### Effective electron mass and band gap computed for crystals that contain tellurium

Listed below are 9 crystals that contain tellurium together with their effective electron mass and band gap. All values were obtained from PBE calculations performed in ABINIT 10.8.3.

| crystal | electron mass (mₑ) | band gap (eV) |
|---|---|---|
| Cd4Te2SeS (Pm) | 0.1 | 0.320 |
| Zn3PbTe2Se2 (Pm) | 0.3 | 0.862 |
| Cd3PbTe2Se2 (Pm) | 0.3 | 0.969 |
| Li2PbTeO6 (R3) | 0.5 | 1.005 |
| Mg2Te3C2O3 (C2) | 0.4 | 1.221 |
| Mg3PbTe2Se2 (Pm) | 0.7 | 1.467 |
| CaTe (rock salt) | 0.4 | 1.552 |
| Ca4TeS3 (Pm-3m) | 0.4 | 2.076 |
| Li6TeO6 (R-3) | 0.7 | 3.066 |

Within the table, the band gap is largest for Li6TeO6, at 3.066 eV, and smallest for Cd4Te2SeS, at 0.320 eV. In general, a larger band gap is accompanied by a larger effective electron mass, with some exceptions. One case that departs from this is CaTe, whose band gap of 1.552 eV exceeds the 1.005 eV of Li2PbTeO6, while its effective electron mass of 0.4 mₑ is smaller than the 0.5 mₑ of Li2PbTeO6. A second departure from the tendency appears in the comparison of Ca4TeS3 with Mg3PbTe2Se2. Here Ca4TeS3 has the larger band gap (2.076 eV versus 1.467 eV), whereas its effective electron mass, 0.4 mₑ, is smaller than the 0.7 mₑ computed for Mg3PbTe2Se2. Separating the 4 crystals that contain selenium from the others gives mean values of the band gap of 0.904 eV and 1.784 eV, respectively.